### Density of states near the Fermi level and work function for a set of films with (11-20) faces

Listed here are 12 films with (11-20) faces together with their density of states near the Fermi level and work function, each calculated with PBE in SIESTA. The crystal structures were relaxed beforehand with PBEsol.

| crystal | crystal structure | film | DOS within 0.2 eV of the Fermi level (states/eV per atom) | work function (eV) |
|---|---|---|---|---|
| TaSiC2(11-20) | P3m1 | 4.8 Å | 0.28 | 4.137 |
| Al5NiCuPt2(11-20) | P3m1 | 4.0 Å | 0.53 | 4.230 |
| TiTaC(11-20) | R3m | 6.2 Å | 0.90 | 2.853 |
| TaMoN2(11-20) | P3m1 | 4.6 Å | 0.39 | 3.252 |
| Zr2HfNbN4(11-20) | P-6m2 | 4.6 Å | 0.75 | 3.033 |
| TaNbC2(11-20) | P-6m2 | 7.6 Å | 0.38 | 3.405 |
| FePd(11-20) | R-3m | 5.3 Å | 0.86 | 4.210 |
| TiNiSi4(11-20) | R-3m | 7.3 Å | 0.47 | 4.384 |
| TiTaSi2(11-20) | P-6m2 | 4.4 Å | 0.88 | 3.201 |
| Ta2C(11-20) | R-3m | 6.2 Å | 0.87 | 3.434 |
| BaLu2Zr(11-20) | P-6m2 | 6.9 Å | 1.35 | 1.512 |
| YSc(11-20) | WC type | 6.9 Å | 1.75 | 2.181 |

In most cases, a crystal with a larger work function has a lower density of states near the Fermi level. The tendency does not hold for FePd(11-20) and TaMoN2(11-20). Although the work function of FePd(11-20) is larger (4.210 eV, compared with 3.252 eV), its density of states near the Fermi level of 0.86 states/eV per atom is higher than the 0.39 states/eV per atom of TaMoN2(11-20).